### Calculated mean nearest-neighbour distance, density of states near the Fermi level and maximum atomic spin moment of films with (111) faces that contain cobalt

The following table contains the mean nearest-neighbour distance, density of states near the Fermi level and maximum atomic spin moment of 9 films with (111) faces that contain cobalt. All values are calculated, using PBE in VASP 6.6.1.

| crystal | crystal structure | film | mean nearest-neighbour distance (Å) | DOS within 0.2 eV of the Fermi level (states/eV per atom) | max. spin moment of an atom (μB) |
|---|---|---|---|---|---|
| Co2Ir4P3(111) | – | 10 Å, Co at the surface | 2.37 | 0.85 | 1.144 |
| Co3Cu(111) | Cu3Au type | 4.1 Å | 2.40 | 0.89 | 1.796 |
| Co(111) | fcc | 8.1 Å | 2.43 | 0.81 | 1.722 |
| CoPd(111) | – | 8 Å, Pd at the surface | 2.46 | 0.92 | 1.765 |
| CoNi(111) | – | 8 Å, Ni at the surface | 2.47 | 1.40 | 1.692 |
| Fe5Co6Ni9(111) | – | 10 Å, Co at the surface | 2.47 | 0.98 | 2.904 |
| Co5Pt2(111) | – | 14 Å, Pt at the surface | 2.47 | 1.06 | 1.804 |
| CoCu(111) | – | 8 Å, Co at the surface | 2.52 | 1.05 | 1.683 |
| Co2Rh3(111) | – | 11 Å, Co at the surface | 2.56 | 1.45 | 1.948 |

The density of states near the Fermi level ranges from 0.81 states/eV per atom for Co(111) to 1.45 states/eV per atom for Co2Rh3(111). On the whole, the mean nearest-neighbour distance is larger where the density of states near the Fermi level is higher, though the tendency is not strict. Comparing CoNi(111) with CoCu(111) gives a counterexample. The density of states near the Fermi level is higher for CoNi(111) (1.40 states/eV per atom against 1.05 states/eV per atom), while the mean nearest-neighbour distance is smaller (2.47 Å against 2.52 Å).